Computed values for crystals that contain molybdenum: band gaps

The table lists the band gaps of 7 crystals that contain molybdenum, calculated with HSE06 in VASP. The crystal structures were relaxed beforehand with rev-vdW-DF2. Unlike the other columns, the mean atomic mass comes from the formula alone and was not calculated.

```
crystal     structure  mean atomic mass (u)  band gap (eV)
WMoTe2Se2        P3m1                 115.5            0.5
WMoTe2Se2       P-6m2                 115.5            0.7
Mo2Te3Se         P3m1                 108.9            1.1
WMoSe4          P-6m2                  99.3            1.4
Mo4Te5SeS2         Pm                  97.1            1.0
Mo2SeS3        P2_1/m                  61.2            1.4
MoTeO6         P2_1/m                  39.9            0.0
```

The band gap does not rise or fall with the mean atomic mass in any consistent manner here.